**Results for films that contain hafnium: minimum direct gap and ionisation energy**

Calculations with LAK in VASP yield the minimum direct gap and ionisation energy of the 7 films that contain hafnium in the table. The geometries come from an earlier relaxation with PBEsol.

```
crystal         crystal structure                     film  minimum direct gap (eV)  ionisation energy (eV)
ZrHfSe4(100)                I-4m2                   10.5 Å                     1.27                    6.03
RbHfAgTe3(010)             P2_1/m                   12.5 Å                     1.24                    4.79
HfWO4(100)                   P2_1                    9.8 Å                     0.55                    4.71
Hf2SeO3(100)                    –  10 Å, Se at the surface                     1.30                    5.95
HfO2(100)                P4_2/nmc                    3.6 Å                     4.52                    6.45
HfSnO4(010)                  Cmmm                   13.6 Å                     2.63                    7.72
ZrHfO4(100)                  Pmmn                    7.1 Å                     4.16                    6.16
```

The minimum direct gap ranges from 0.55 eV for HfWO4(100) to 4.52 eV for HfO2(100). As a tendency, crystals whose ionisation energy is higher also have a larger minimum direct gap. The tendency does not hold for ZrHfSe4(100) and Hf2SeO3(100): the ionisation energy of ZrHfSe4(100) is higher (6.03 eV against 5.95 eV), but its minimum direct gap, 1.27 eV, is smaller than that of Hf2SeO3(100), 1.30 eV.